The table lists density, maximum zone-centre phonon frequency without LO shift and mean nearest-neighbour distance for 6 crystals of space group P-3m1. All values were calculated with PBE in GPAW 26.7.0.

| crystal | density (g/cm³) | max. phonon at Γ, no LO shift (cm⁻¹) | mean nearest-neighbour distance (Å) |
|---|---|---|---|
| GeSn2S3 | 4.849 | 230 | 2.8301 |
| LiAg2 | 7.269 | 354 | 2.7797 |
| SiGe3 | 4.449 | 383 | 2.4537 |
| SrMg2N2 | 3.716 | 476 | 2.2938 |
| Mg2CdN2 | 4.831 | 485 | 2.1988 |
| Ca2NF | 2.928 | 504 | 2.4595 |

Of all entries, LiAg2 has the highest density (7.269 g/cm³). Ca2NF has the lowest (2.928 g/cm³). Sorting by the maximum zone-centre phonon frequency without LO shift roughly sorts the crystals by the density in reverse. LiAg2 and GeSn2S3 go against the tendency. The maximum zone-centre phonon frequency without LO shift is higher for LiAg2, at 354 cm⁻¹ against 230 cm⁻¹. Its density is still higher, at 7.269 g/cm³ against 4.849 g/cm³. The mean density is 3.825 g/cm³ among the 3 crystals that contain nitrogen. It is 5.522 g/cm³ among the others.